**Calculated work function and surface energy of films with (010) faces**

In this example, 17 films with (010) faces are compared. Their work function and surface energy were calculated with r2SCAN, using GPAW 26.7.0.

```
crystal,crystal structure,film,work function (eV),surface energy (J/m²)
HfTiS4(010),Cmmm,4.2 Å,6.09,0.770
CuAsS(010),Pnma,3.8 Å,5.14,0.414
Si2GeC5(010),Cm,7.5 Å,5.05,2.597
TaWO4(010),Cmmm,14.1 Å,4.90,1.442
Cu2GeSe3(010),Imm2,5.8 Å,4.89,0.347
TiPtGe2(010),Pmc2_1,12.9 Å,4.83,1.410
Cu2Pt(010),P2_1/m,5.4 Å,4.80,1.917
NbW3(010),Cmmm,9.0 Å,4.77,3.210
CoPtSi2(010),Pmc2_1,11.8 Å,4.69,2.183
TaNbP2(010),Imm2,5.0 Å,4.67,2.879
TaNb3As2P2(010),Cm,8.4 Å,4.61,2.616
TaNbAs4(010),Cm,5.1 Å,4.49,1.746
VWSi4(010),Cmmm,15.6 Å,4.40,2.409
AlCuAg2(010),Cm,8.9 Å,4.02,1.294
In2Pd(010),I4/mmm,3.7 Å,3.81,0.708
HfTiN2(010),Pmmn,4.4 Å,2.70,1.569
BaN2(010),C2/c,4.4 Å,1.53,0.715
```

The smallest work function in this set, 1.53 eV, belongs to BaN2(010), and the largest work function, 6.09 eV, belongs to HfTiS4(010). From these values, no clear connection between work function and surface energy can be drawn. Cu2GeSe3(010) and Cu2Pt(010) have nearly the same work function, 4.89 eV and 4.80 eV, but clearly different values of surface energy: 0.347 J/m² for Cu2GeSe3(010) and 1.917 J/m² for Cu2Pt(010).